The following table collects calculated values of the shear modulus, maximum zone-centre phonon frequency without LO shift, transverse speed of sound and elastic constant C33 for 11 crystals of three elements. Each value was obtained with PET-OMat-S, as implemented in UPET 0.3.1.

```
crystal,shear modulus (GPa),"max. phonon at Γ, no LO shift (cm⁻¹)",transverse speed of sound (km/s),C33 (GPa)
Pb2TeS (R-3m),21,153.20,1.647,53
CuGeTe2 (P4/mmm),21,100.47,1.764,116
Fe2Co3Ag3 (P4mm),43,233.54,2.163,143
Zn2SnS3 (P-3m1),28,257.72,2.378,120
Ba2EuSi6 (P-3m1),30,405.82,2.562,68
Co4WMo (P-6m2),107,392.21,2.999,351
HfRuN2 (P4/mmm),123,491.82,3.223,574
Ta2CrC3 (P-3m1),170,626.09,3.775,394
Al3Ga4N7 (R3m),114,778.07,4.866,391
Ti2Si3C5 (R3m),86,810.78,5.002,349
V3AlC2 (P6_3/mmc),145,719.75,5.330,365
```

- The elastic constant C33 ranges from 53 GPa for Pb2TeS to 574 GPa for HfRuN2.
- Crystals with a higher elastic constant C33 tend to have a higher shear modulus as well.
- The tendency does not hold for CuGeTe2 and Ba2EuSi6: CuGeTe2 has the higher elastic constant C33, 116 GPa against 68 GPa, but a lower shear modulus, 21 GPa against 30 GPa.